Below are 10 crystals that contain mercury with their density and formation energy, each calculated with MS2 using VASP.

```
crystal      structure  density (g/cm³)  formation energy (eV/atom)
Mg3HgTe2Se2       Pmmm              5.9                       -0.77
Mg2HgPbSe4        P3m1              5.4                       -0.76
MgHgSe2          P-4m2              5.8                       -0.76
Cd5HgTe3S3        P3m1              5.8                       -0.38
HgCdSe2          P-4m2              6.7                       -0.37
Li2MgHg        Heusler              5.7                       -0.30
HgPb3Te4         Pm-3m              8.7                       -0.26
CdHg3SeS3         Amm2              6.9                       -0.24
HgPbSe2          P-4m2              6.9                       -0.19
Hg3PbTe4         Pm-3m              9.6                       -0.11
```

Where the density is higher, the formation energy is mostly higher as well. One exception: Mg3HgTe2Se2 has a higher density than Li2MgHg (5.9 g/cm³ against 5.7 g/cm³), while its formation energy is lower (-0.77 eV/atom against -0.30 eV/atom).